### Calculated net spin moment per atom and formation energy of crystals that contain cobalt

For 9 crystals that contain cobalt we collect here the net spin moment per atom and formation energy, obtained from calculations with PBEsol in VASP 6.6.1. The mean atomic mass is included for reference. It comes from the formula, not from the calculations.

| crystal | net moment per atom (μB) | mean atomic mass (u) | formation energy (eV/atom) |
|---|---|---|---|
| MnFe6Co (Amm2) | 2.013 | 56.12 | 0.03 |
| CoNiCu (Imm2) | 0.750 | 60.39 | 0.09 |
| Fe2Co5Ni3 (P3m1) | 1.430 | 58.24 | 0.04 |
| CoNi4AgSn2 (R3m) | 0.113 | 79.87 | 0.01 |
| CoCu2Ag2Rh3 (P1) | 0.356 | 88.81 | 0.22 |
| InFe3Co3Ir (Pmmm) | 1.718 | 81.42 | 0.05 |
| CoAg4 (I4/m) | 0.000 | 98.08 | 0.28 |
| CoCu3 (Cmcm) | 0.384 | 62.39 | 0.11 |
| MnAl4Co2Ni (Cmmm) | 0.105 | 42.43 | -0.53 |

The formation energy is highest for CoAg4 (0.28 eV/atom) and lowest for MnAl4Co2Ni (-0.53 eV/atom). Crystals with a higher mean atomic mass mostly show a higher formation energy too, even if a few do not follow this pattern. A counterexample is provided by CoNi4AgSn2 and CoNiCu. With a mean atomic mass of 79.87 u, CoNi4AgSn2 lies above CoNiCu at 60.39 u, but its formation energy, at 0.01 eV/atom, is lower than the 0.09 eV/atom found for CoNiCu.